### Crystals of space group Pm: shear modulus, bulk modulus, maximum zone-centre phonon frequency without LO shift and mean nearest-neighbour distance

Below are shear modulus, bulk modulus, maximum zone-centre phonon frequency without LO shift and mean nearest-neighbour distance for 10 crystals of space group Pm. They come from calculations with GFN1-xTB, carried out in tblite 0.8.0.

```
crystal      shear modulus (GPa)  bulk modulus (GPa)  max. phonon at Γ, no LO shift (cm⁻¹)  mean nearest-neighbour distance (Å)
AlGa5As6                   26.87                  51                                 321.6                                 2.47
In8As3P5                   21.24                  62                                 342.3                                 2.59
Al2Ga4As3P3                32.47                  62                                 380.0                                 2.42
AlGa5As3P3                 31.51                  63                                 382.2                                 2.43
Al4As3P                    30.53                  68                                 398.3                                 2.39
Co3PdSi4                   65.45                 162                                 409.3                                 2.36
Al6SbAsP4                  31.16                  68                                 424.4                                 2.39
Si7Sn                      39.01                  81                                 466.6                                 2.42
HfTi5C3N3                 118.98                 230                                 615.9                                 2.08
Ge8Sn3C                    20.19                  73                                 652.6                                 2.36
```

On the whole, the bulk modulus falls as the mean nearest-neighbour distance rises: where the mean nearest-neighbour distance is larger, the bulk modulus is mostly lower. The tendency does not hold for Si7Sn and Al4As3P. Although Si7Sn has the larger mean nearest-neighbour distance, 2.42 Å compared with 2.39 Å, its bulk modulus of 81 GPa is higher than the 68 GPa of Al4As3P. Of all entries, In8As3P5 shows the largest mean nearest-neighbour distance (2.59 Å) and HfTi5C3N3 the smallest (2.08 Å).